Using PBEsol in CP2K 2026.2, the mean nearest-neighbour distance, density and formation energy were calculated for 9 crystals that contain aluminium, and these values make up the table below. While the other values come from the calculations, the mean atomic mass is fixed by the formula of each crystal.

\begin{tabular}{lrrrr}
\hline
crystal & mean atomic mass (u) & mean nearest-neighbour distance (Å) & density (g/cm³) & formation energy (eV/atom) \\
\hline
TaAl2N3O (Immm) & 41.85 & 1.86 & 5.8 & -0.67 \\
AlGaIn2O6 (Cm) & 42.23 & 1.95 & 5.9 & -2.01 \\
TiTaAl6 (Cmmm) & 48.84 & 2.71 & 5.2 & -0.36 \\
Al5NiCuRu3 (Pm) & 56.04 & 2.53 & 7.2 & -0.61 \\
AlSi2Se6 (C222) & 61.89 & 2.31 & 3.1 & -0.14 \\
LiAlTe2 (I-42d) & 72.28 & 2.67 & 4.0 & -0.64 \\
AlIn3As4 (P-43m) & 83.89 & 2.56 & 5.1 & -0.24 \\
AlCoW (P3\_112) & 89.92 & 2.59 & 11.3 & 0.01 \\
AlGa2In3Sb6 (C2) & 103.45 & 2.73 & 5.3 & -0.08 \\
\hline
\end{tabular}

The mean nearest-neighbour distance and the mean atomic mass appear to be linked, since a larger mean nearest-neighbour distance generally comes with a higher mean atomic mass in this set. One exception can be seen when comparing TiTaAl6 with AlIn3As4. Although TiTaAl6 has the larger mean nearest-neighbour distance (2.71 Å against 2.56 Å), its mean atomic mass of 48.84 u is lower than that of AlIn3As4, which is 83.89 u.

The crystals Al5NiCuRu3 and AlIn3As4 show that a similar mean nearest-neighbour distance does not mean a similar mean atomic mass, since their mean nearest-neighbour distance values are 2.53 Å and 2.56 Å but their mean atomic mass values are 56.04 u and 83.89 u. At 2.73 Å, the mean nearest-neighbour distance of AlGa2In3Sb6 is the largest in the table, whereas TaAl2N3O has the smallest mean nearest-neighbour distance, with 1.86 Å.